## Results for crystals of space group Fd-3m that contain nitrogen: transverse speed of sound, Young's modulus, lattice parameter a and bulk modulus

The table lists the calculated transverse speed of sound, Young's modulus, lattice parameter a and bulk modulus of 8 crystals of space group Fd-3m that contain nitrogen. All values were obtained with PET-OMat-S in UPET 0.3.1.

```
crystal,transverse speed of sound (km/s),Young's modulus (GPa),a (Å),bulk modulus (GPa)
Si3N4,7.9,586,7.79,302.2
Ge3N4,5.0,381,8.31,209.6
YScN2,5.0,305,9.43,170.2
NbCrN2,3.9,294,8.58,299.8
TiCrN2,4.4,286,8.36,226.2
Sn3N4,3.6,235,9.14,154.0
Hf3N4,2.7,211,9.06,209.6
Zr3N4,3.7,210,9.16,194.0
```

- Of the crystals listed, YScN2 has the largest lattice parameter a (9.43 Å) and Si3N4 the smallest lattice parameter a (7.79 Å).
- The bulk moduli and lattice parameters a in the table are broadly anticorrelated: crystals with a higher bulk modulus mostly show a smaller lattice parameter a.
- One deviation from the trend is found when NbCrN2 is compared with Ge3N4: with a higher bulk modulus (299.8 GPa against 209.6 GPa), NbCrN2 nevertheless has a lattice parameter a that is larger (8.58 Å against 8.31 Å).